Computed density and volume per atom across crystals of space group Cm

For 14 crystals of space group Cm, density and volume per atom were calculated with VASP at the PBEsol level, and the results are collected below. As for the mean atomic mass, it is given by the formula rather than computed.

| crystal | density (g/cm³) | volume per atom (Å³) | mean atomic mass (u) |
|---|---|---|---|
| InSbTe2Se | 6.369 | 29.763 | 114.15 |
| Al6Pt6W | 12.194 | 15.883 | 116.63 |
| Al5Ga3As8 | 4.286 | 22.843 | 58.97 |
| HfIn2GeO7 | 6.381 | 14.023 | 53.89 |
| Al4BSb2As3 | 4.135 | 23.573 | 58.70 |
| Al2Ga3As3P2 | 4.201 | 21.734 | 54.98 |
| LuGa2InO6 | 7.187 | 12.136 | 52.52 |
| Si7SnC8 | 3.898 | 10.954 | 25.71 |
| GaCuTeSe | 6.863 | 20.557 | 84.96 |
| AlGa7Sb3As5 | 5.228 | 24.912 | 78.43 |
| LiMnTeSe | 4.630 | 24.067 | 67.11 |
| Si2SnC2 | 4.667 | 14.155 | 39.78 |
| ZrSiC2 | 4.541 | 13.102 | 35.83 |
| TaNb2Al7Cu | 6.000 | 15.577 | 56.29 |

Looking across the table, mean atomic mass and volume per atom tend to rise together, although the trend is not strict. Against this trend, Al6Pt6W has a higher mean atomic mass than Al4BSb2As3 (116.63 u and 58.70 u), but its volume per atom of 15.883 Å³ is smaller than the 23.573 Å³ of Al4BSb2As3. The largest volume per atom in the table belongs to InSbTe2Se, at 29.763 Å³, and the smallest to Si7SnC8, at 10.954 Å³. On average, the volume per atom comes to 26.083 Å³ for the 3 crystals that contain antimony, against 16.821 Å³ for the rest.